### Net spin moment per atom and formation energy of crystals that contain lanthanum: calculated values

For 15 crystals that contain lanthanum, the net spin moment per atom and formation energy were calculated with PBEsol, using GPAW 26.7.0. The results are collected in the following table. The mean atomic mass listed in the table followed from the formula alone, not from the calculations.

| crystal | structure | net moment per atom (μB) | formation energy (eV/atom) | mean atomic mass (u) |
|---|---|---|---|---|
| LaCo5 | P6/mmm | 1.138 | 0.0141 | 72 |
| LaFeS3 | cubic perovskite | 0.517 | −1.1590 | 58 |
| LaIn2Fe | Cmmm | 0.515 | −0.2123 | 106 |
| La4Mn3RuSi4 | Pmm2 | 0.448 | −0.5715 | 78 |
| LaVZn2 | P4/mmm | 0.439 | 0.0638 | 80 |
| LaMnAs | P4/nmm | 0.327 | −0.6892 | 90 |
| LaVGe4 | F222 | 0.120 | −0.0785 | 80 |
| La2AlRuO6 | R-3 | 0.100 | −2.7536 | 50 |
| La2AlRuO6 | I4/m | 0.100 | −2.7469 | 50 |
| LaCeSb2Te2 | P4mm | 0.096 | −1.2193 | 130 |
| NaLaTaRuO6 | F-43m | 0.060 | −2.3880 | 54 |
| La2NiSnO6 | P4/mmm | 0.055 | −2.3141 | 55 |
| La2HfCoO6 | P4/mmm | 0.046 | −2.8506 | 61 |
| La3Al2RuO9 | Cmmm | 0.032 | −2.9397 | 48 |
| LaFePdGe2 | F222 | 0.000 | −0.6726 | 89 |

Crystals with a higher formation energy tended to have a larger net spin moment per atom as well. This did not hold for LaFePdGe2 and La2AlRuO6 (R-3). The formation energy of LaFePdGe2 was higher (−0.6726 eV/atom against −2.7536 eV/atom), while its net spin moment per atom was smaller (0.000 μB against 0.100 μB). The comparison of LaVGe4 with LaFeS3 gave one more exception. In spite of the higher formation energy of LaVGe4, −0.0785 eV/atom compared with −1.1590 eV/atom, its net spin moment per atom of 0.120 μB was smaller than the 0.517 μB of LaFeS3. Of all the crystals listed, LaCo5 had the largest net spin moment per atom and LaFePdGe2 the smallest.